**Crystals of space group R32: calculated maximum zone-centre phonon frequency without LO shift and mean nearest-neighbour distance**

Calculations were carried out with the unnamed plane-wave code at the r2SCAN level for 11 crystals of space group R32. The maximum zone-centre phonon frequency without LO shift and mean nearest-neighbour distance obtained are listed below.

| crystal | max. phonon at Γ, no LO shift (cm⁻¹) | mean nearest-neighbour distance (Å) |
|---|---|---|
| Pd3Se2 | 212.7 | 2.544 |
| Cu5Sn | 232.4 | 2.603 |
| IrRu5 | 254.8 | 2.647 |
| In4Se3S3 | 288.9 | 2.636 |
| Ti3Al2W3 | 340.8 | 2.568 |
| YScO3 | 612.4 | 2.151 |
| AlBiO3 | 628.3 | 2.013 |
| ScAlO3 | 695.0 | 1.954 |
| BaHfAl2O6 | 763.5 | 1.993 |
| ZrAl2PbO6 | 770.0 | 1.972 |
| CsBe2BO3F2 | 1297.6 | 1.621 |

The mean nearest-neighbour distance ranges from 1.621 Å for CsBe2BO3F2 to 2.647 Å for IrRu5. The mean nearest-neighbour distance and the maximum zone-centre phonon frequency without LO shift are found to change in opposite directions in most cases. Not every pair fits. For In4Se3S3 the mean nearest-neighbour distance is 2.636 Å and the maximum zone-centre phonon frequency without LO shift is 288.9 cm⁻¹. For Pd3Se2 they are 2.544 Å and 212.7 cm⁻¹. The maximum zone-centre phonon frequency without LO shift of In4Se3S3 is higher, although its mean nearest-neighbour distance is larger.

Such calculations leave open whether all of these crystals can be produced, and some of them exist only on paper.